### Calculated outward shift of the neighbours, density of states near the Fermi level, defect formation energy and maximum shift of a host atom for calcium vacancies

The table lists outward shift of the neighbours, density of states near the Fermi level, defect formation energy and maximum shift of a host atom for 13 calcium vacancies. All values were calculated with r2SCAN in the unnamed plane-wave code.

| crystal | crystal structure | defect | mean outward shift of neighbours (Å) | DOS within 0.4 eV of the Fermi level (states/eV per atom) | defect formation energy (eV) | max. shift of a host atom (Å) |
|---|---|---|---|---|---|---|
| CaAl2Ni3 | P6/mmm | Ca vacancy, cell of 35 atoms | 0.041 | 0.5 | 2.37 | 1.25 |
| CaLaSn | P6_3/mmc | Ca vacancy, cell of 35 atoms | -0.191 | 0.6 | 0.72 | 0.39 |
| CaAu5 | F-43m | Ca vacancy, cell of 23 atoms | -0.032 | 0.2 | 3.32 | 0.36 |
| Ca2Al3As3 | P4mm | Ca vacancy (next to 8 Al and 4 As), cell of 31 atoms | -0.183 | 0.3 | 1.41 | 0.35 |
| Ca2In8Ag | P4/mmm | Ca vacancy, cell of 32 atoms | -0.115 | 0.4 | 1.80 | 0.21 |
| CaAg | CsCl type | Ca vacancy, cell of 31 atoms | 0.153 | 0.6 | 1.78 | 0.17 |
| Ca6SiBiN2 | Fm-3m | Ca vacancy, cell of 39 atoms | 0.150 | 0.6 | 4.20 | 0.16 |
| CaCuO2 | P4/mmm | Ca vacancy, cell of 31 atoms | 0.133 | 0.3 | 7.44 | 0.14 |
| Ca2Al7Cu | P4mm | Ca vacancy (next to 16 Al), cell of 39 atoms | -0.030 | 0.3 | 2.74 | 0.10 |
| CaHfNi2C2 | P-4m2 | Ca vacancy, cell of 23 atoms | 0.005 | 0.5 | 4.06 | 0.10 |
| SrCaCu2P2 | P-3m1 | Ca vacancy, cell of 23 atoms | -0.027 | 0.2 | 3.77 | 0.09 |
| CaCuP | P6_3/mmc | Ca vacancy, cell of 23 atoms | -0.019 | 0.2 | 3.66 | 0.08 |
| CaNi3O4 | Pm-3n | Ca vacancy, cell of 31 atoms | 0.015 | 0.3 | 6.56 | 0.06 |

The Ca vacancy in CaAl2Ni3 has the largest maximum shift of a host atom in the table: 1.25 Å. The Ca vacancy in CaNi3O4 has the smallest: 0.06 Å. The trend is negative. A higher defect formation energy usually comes with a smaller maximum shift of a host atom. The trend fails for the Ca vacancy in CaCuO2 and the Ca vacancy in CaCuP. By defect formation energy, the Ca vacancy in CaCuO2 is ahead: 7.44 eV against 3.66 eV. By maximum shift of a host atom, the result is larger for the Ca vacancy in CaCuO2: 0.14 Å against 0.08 Å. A mean maximum shift of a host atom of 0.57 Å holds for the 3 crystals that contain aluminium. The remaining ones average 0.18 Å.